Computed mean nearest-neighbour distance and surface energy for films that contain oxygen

What the table holds is the mean nearest-neighbour distance and surface energy of 14 films that contain oxygen, and every value comes from a SevenNet-l3i5 calculation run in SevenNet 0.13.0.

| crystal | crystal structure | film | mean nearest-neighbour distance (Å) | surface energy (J/m²) |
|---|---|---|---|---|
| Zr3O2(10-11) | R-3c | 13.8 Å | 2.23 | 0.66 |
| ZrTiO4(001) | P2/c | 5.1 Å | 1.91 | 0.89 |
| Pb2ClOF(110) | Cmme | 10.6 Å | 2.41 | 0.30 |
| TiO2(001) | I4_1/amd | 9.7 Å | 1.95 | 1.02 |
| ScGaO3(11-20) | R-3 | 7.8 Å | 1.95 | 1.21 |
| YPO4(110) | I4_1/amd | 9.7 Å | 1.68 | 0.84 |
| Cs2O(11-20) | R-3m | 4.3 Å | 2.67 | 0.16 |
| LiInO2(001) | I4_1/amd | 4.6 Å | 2.19 | 0.73 |
| Ta2O5(010) | Cmmm | 6.5 Å | 1.94 | 0.70 |
| SnSiO4(010) | Cmmm | 9.7 Å | 1.86 | 1.22 |
| MgBe3O4(010) | Cm | 5.7 Å | 1.62 | 0.78 |
| La2CoCuO6(11-20) | R-3 | 8.2 Å | 1.96 | 0.53 |
| RbScO2(11-20) | P6_3/mmc | 6.6 Å | 2.19 | 0.48 |
| ZnCdO2(100) | Pmn2_1 | 8.5 Å | 2.01 | 0.68 |

If we look down the surface energy column, SnSiO4(010) has the highest surface energy, 1.22 J/m², while Cs2O(11-20) has the lowest surface energy, 0.16 J/m². There's a trend here: go to a higher surface energy and the mean nearest-neighbour distance tends to be smaller. Not every pair fits. With 1.21 J/m², ScGaO3(11-20) has a higher surface energy than MgBe3O4(010) (0.78 J/m²), and still its mean nearest-neighbour distance of 1.95 Å is larger than that of MgBe3O4(010), 1.62 Å.